The rows hold 9 crystals that contain arsenic. Their minimum direct gaps are calculated values, obtained with r2SCAN in VASP. The geometries come from an earlier relaxation with LDA. The mean atomic mass was not computed. It is read off the chemical formula.

```
crystal,structure,minimum direct gap (eV),mean atomic mass (u)
Al7GaAs8,Pm,1.758,53.62
Zn4Si3GeAs8,P-4,1.260,63.61
FeAsS,P2_1/c,1.093,54.28
Al2InBAs4,Pm,0.821,59.91
K3As,P6_3/mmc,0.742,48.05
Ga2InAs3,Imm2,0.734,79.84
NiAs2,C2/c,0.671,69.51
SrAgAs,P6_3/mmc,0.316,90.14
InAs,zinc blende,0.301,94.87
```

The minimum direct gap ranges from 0.301 eV for InAs to 1.758 eV for Al7GaAs8. Sort the rows by mean atomic mass, and the minimum direct gap mostly falls. Zn4Si3GeAs8 breaks the tendency. With 63.61 u, its mean atomic mass is higher than the 48.05 u of K3As. Its minimum direct gap of 1.260 eV is larger than the 0.742 eV of K3As. Al7GaAs8 and FeAsS have nearly the same mean atomic mass, 53.62 u and 54.28 u. Their minimum direct gap differs clearly, 1.758 eV against 1.093 eV.